The substitution energy, density of states near the Fermi level and distance to the site's neighbours of 6 point defects in crystals that contain antimony appear in the table that follows. They come from calculations with PBEsol, carried out in CP2K 2026.2.

| crystal | crystal structure | defect | substitution energy (eV) | DOS within 0.4 eV of the Fermi level (states/eV per atom) | mean distance to neighbours (Å) |
|---|---|---|---|---|---|
| PtSb2 | Pa-3 | In-doped, cell of 24 atoms | 0.65 | 0.300 | 2.7717 |
| CdSnSb2 | R3m | Ga-doped, cell of 28 atoms | -0.32 | 0.215 | 2.6816 |
| AlNi2AuSb2 | R3m | Pb-doped, cell of 24 atoms | 0.85 | 0.436 | 2.6348 |
| ZrHfSbAs | P6_3mc | Ta-doped, cell of 32 atoms | 2.05 | 0.287 | 2.7662 |
| CaSb2 | Cmcm | Pb-doped, cell of 24 atoms | 0.33 | 0.319 | 3.2279 |
| AlBSb2 | R3m | Pb-doped, cell of 28 atoms | 1.64 | 0.189 | 2.8543 |

No clear tendency links the substitution energies to the densities of states near the Fermi level of these crystals. Looking down the substitution energy column, the values run from -0.32 eV for Ga-doped CdSnSb2 up to 2.05 eV for Ta-doped ZrHfSbAs. Defect energies here refer to neutral defects, with atoms exchanged with the pure elements.